We begin with a table of 20 crystals that contain gold, giving the maximum zone-centre phonon frequency without LO shift and elastic constant C11 of each as calculated with SevenNet-0 in the program SevenNet 0.13.0.

| crystal | max. phonon at Γ, no LO shift (cm⁻¹) | C11 (GPa) |
|---|---|---|
| Au5HgSbO6 (P-31c) | 567.9 | 103.98 |
| CsAuC2N2 (R-3) | 2157.7 | 17.23 |
| Na3AuO (Pm-3m) | 328.7 | 63.33 |
| Ag2AuSn3 (P6_3/mmc) | 137.7 | 71.60 |
| TiCu2Au (F-43m) | 167.7 | 121.87 |
| Ag6AuPd (P4/mmm) | 155.7 | 116.32 |
| In2CuAu3 (P4mm) | 147.8 | 93.03 |
| ScAuO2 (R-3m) | 640.9 | 173.70 |
| Al2Cu2Au3Sn2 (P3m1) | 252.6 | 98.54 |
| Sr2GaAuO4 (P4/mmm) | 454.1 | 214.99 |
| InAu2Pd (I-4m2) | 118.6 | 143.21 |
| MnAu2Sn (Heusler) | 103.3 | 86.24 |
| InAgAuPd (P3m1) | 179.7 | 73.76 |
| ZnGaAu (P-62m) | 157.3 | 99.71 |
| Hf3Au4 (R-3) | 137.9 | 180.12 |
| InAg2Au (P4/mmm) | 126.7 | 106.75 |
| Fe2Co3Au3 (P-4m2) | 203.8 | 165.25 |
| Au3Bi2 (P-3m1) | 106.5 | 79.04 |
| AlAu (R-3m) | 240.2 | 118.85 |
| CuAuSn2 (P-3m1) | 168.4 | 93.58 |

The highest maximum zone-centre phonon frequency without LO shift in the table belongs to CsAuC2N2, at 2157.7 cm⁻¹, and the lowest to MnAu2Sn, at 103.3 cm⁻¹. In this table there is no clear relation between the maximum zone-centre phonon frequency without LO shift and the elastic constant C11. Although Ag2AuSn3 and Hf3Au4 share practically the same maximum zone-centre phonon frequency without LO shift (137.7 cm⁻¹, 137.9 cm⁻¹), their elastic constants C11 of 71.60 GPa and 180.12 GPa are clearly apart.